Calculated static permittivity, bulk modulus and band gap of crystals that contain iodine

For 9 crystals that contain iodine, static permittivity, bulk modulus and band gap were computed with PBE+D3(BJ), using the unnamed code, and are collected below. A note on the mass column. No calculation is needed for it. It comes from the chemical formula alone.

| crystal | static relative permittivity | mean atomic mass (u) | bulk modulus (GPa) | band gap (eV) |
|---|---|---|---|---|
| BiSbS2I2 (Pmn2_1) | 44 | 108 | 22 | 1.57 |
| Zr3HfP4I4 (P3m1) | 19 | 90 | 33 | 1.44 |
| ZrHf3P4I4 (P3m1) | 19 | 105 | 33 | 1.46 |
| CaPb3I8 (P-3m1) | 13 | 140 | 14 | 2.64 |
| La2I3Cl3 (Amm2) | 11 | 96 | 26 | 1.88 |
| Sc2I3Br3 (R3) | 9 | 89 | 14 | 2.05 |
| ZrHfI8 (P2) | 8 | 128 | 11 | 1.75 |
| Be2I3Br (Cm) | 5 | 80 | 9 | 4.08 |
| Be2IBr3 (Cm) | 4 | 64 | 10 | 4.87 |

A rough rule holds in this set. A higher bulk modulus tends to come with a smaller band gap. Treat it as a tendency only. The trend does not hold for every pair. Compare CaPb3I8 with ZrHfI8. The bulk modulus of CaPb3I8 is 14 GPa, that of ZrHfI8 is 11 GPa. But the band gap of CaPb3I8 is larger, at 2.64 eV against 1.75 eV. Look at the 3 crystals that contain bromine. On average their bulk modulus is 11 GPa. For all the others it is 23 GPa.

Some of these crystals exist only on paper. Calculations like these do not settle whether they can be made.